### Crystals that contain nickel: mean nearest-neighbour distance, density and density of states near the Fermi level

In the table below, 16 crystals that contain nickel are listed together with their mean nearest-neighbour distance, density and density of states near the Fermi level, which were calculated with PBE using VASP 6.6.1. The mean atomic mass is determined by the formula alone and does not come from the calculations.

```
crystal             mean nearest-neighbour distance (Å)  density (g/cm³)  DOS within 0.2 eV of the Fermi level (states/eV per atom)  mean atomic mass (u)
NiPd (NiAs type)                                   2.63            10.26                                                        1.8                  82.6
MnNi2Pt (Pmmm)                                     2.59            11.89                                                        1.2                  91.9
NiCuRu (P3m1)                                      2.54             9.94                                                        1.2                  74.4
NiCuMo (P3m1)                                      2.57             9.17                                                        1.1                  72.7
MnFe2Ni3Pd2 (Pmm2)                                 2.53             9.02                                                        0.9                  69.4
CoNiCuMo (I-4m2)                                   2.54             9.50                                                        0.8                  69.3
NiPdRu2Si2 (P-6m2)                                 2.43             8.99                                                        0.7                  70.6
MnTlNi2 (Heusler)                                  2.66            10.83                                                        0.7                  94.2
Ni3Cu2Sn2 (C2/m)                                   2.48             7.89                                                        0.6                  77.2
Zn2Ni3Pd3N2 (P4mm)                                 2.09             8.71                                                        0.6                  65.4
InNiCuPd (F-43m)                                   2.68             9.67                                                        0.5                  85.9
CoNiSiGe (Pmm2)                                    2.37             7.37                                                        0.5                  54.6
ZnInNiSn (P3m1)                                    2.59             7.54                                                        0.5                  89.4
Al2Ni3Sb2 (Cm)                                     2.50             6.91                                                        0.4                  67.7
AlNi2Sb (Pmm2)                                     2.47             7.36                                                        0.4                  66.5
LuNiC2 (Amm2)                                      1.82             9.17                                                        0.3                  64.4
```

A higher density tends to go with a higher density of states near the Fermi level in this table. An exception is found in InNiCuPd and NiPdRu2Si2: InNiCuPd has the higher density of the two (9.67 g/cm³ against 8.99 g/cm³), yet its density of states near the Fermi level is lower than that of NiPdRu2Si2 (0.5 states/eV per atom against 0.7 states/eV per atom). Of the crystals listed, NiPd has the highest density of states near the Fermi level, at 1.8 states/eV per atom, and LuNiC2 the lowest, at 0.3 states/eV per atom.